# A look at distance to the site's neighbours and change in volume per atom in aluminium-doped crystals

Here are 11 aluminium-doped crystals, with their distance to the site's neighbours and change in volume per atom as calculated with PBE using GPAW 26.7.0.

| crystal | crystal structure | defect | mean distance to neighbours (Å) | change in volume (%) |
|---|---|---|---|---|
| Ga3BiAs2 | Cm | Al-doped, cell of 24 atoms | 2.621 | −0.10 |
| SiGe3 | Cm | Al-doped, cell of 32 atoms | 2.458 | 0.17 |
| Zn2SeS | P6_3mc | Al-doped, cell of 32 atoms | 2.408 | 1.57 |
| Si | diamond | Al-doped, cell of 54 atoms | 2.430 | 0.50 |
| SiGe4Sn | P3m1 | Al-doped, cell of 24 atoms | 2.507 | 0.40 |
| W2MoSi4Ge2 | C2 | Al-doped, cell of 27 atoms | 2.691 | 0.50 |
| Ga2Cd | CdI2 type | Al-doped, cell of 27 atoms | 2.999 | −0.17 |
| ZnS | P6_3mc | Al-doped, cell of 36 atoms | 2.316 | 1.58 |
| GaBAs2 | R3m | Al-doped, cell of 28 atoms | 2.397 | −0.09 |
| CdTe | C2 | Al-doped, −1.5% biaxial strain in the (10-10) plane, cell of 24 atoms | 2.775 | −0.39 |
| Si4Ge3C | P-43m | Al-doped, cell of 32 atoms | 2.083 | 0.51 |

Al-doped Ga2Cd tops the list for distance to the site's neighbours with 2.999 Å, while Al-doped Si4Ge3C comes last with 2.083 Å. By and large, the larger the distance to the site's neighbours, the smaller the change in volume per atom. The tendency has exceptions, among them Al-doped W2MoSi4Ge2 and Al-doped GaBAs2. Although the distance to the site's neighbours of Al-doped W2MoSi4Ge2 is larger, at 2.691 Å against 2.397 Å, its change in volume per atom is larger: 0.50 % against −0.09 %. On average, the distance to the site's neighbours comes to 2.672 Å for the 3 crystals that contain gallium, and to 2.458 Å for the rest. Take Al-doped Zn2SeS and Al-doped GaBAs2. Their distances to the site's neighbours almost coincide at 2.408 Å and 2.397 Å, but their changes in volume per atom, 1.57 % and −0.09 %, are clearly apart.